**Table of shear modulus, elastic constant C44 and minimum direct gap for crystals of space group R3m**

The table below lists the shear modulus, elastic constant C44 and minimum direct gap of 12 crystals of space group R3m, calculated with GFN1-xTB in tblite.

```
crystal     shear modulus (GPa)  C44 (GPa)  minimum direct gap (eV)
GaB4N5                    216.7        187                     0.78
B2PN                      170.8        161                     1.30
B5P3N2                    149.6        147                     0.80
Si4GePbN8                 143.9        140                     2.06
HfSi4GeN8                 140.3        132                     1.84
ZrSi4GeN8                 135.9        128                     1.58
GaB4P2N3                  113.3        109                     0.79
TiSi8SnC10                109.7         80                     0.72
AlB4As4N                  103.0         77                     1.14
TiSi3C4                    92.6         65                     0.99
WSeS                       45.1         22                     2.14
HfSi4C5                    44.3          6                     1.38
```

The order of the crystals by elastic constant C44 is identical to their order by shear modulus.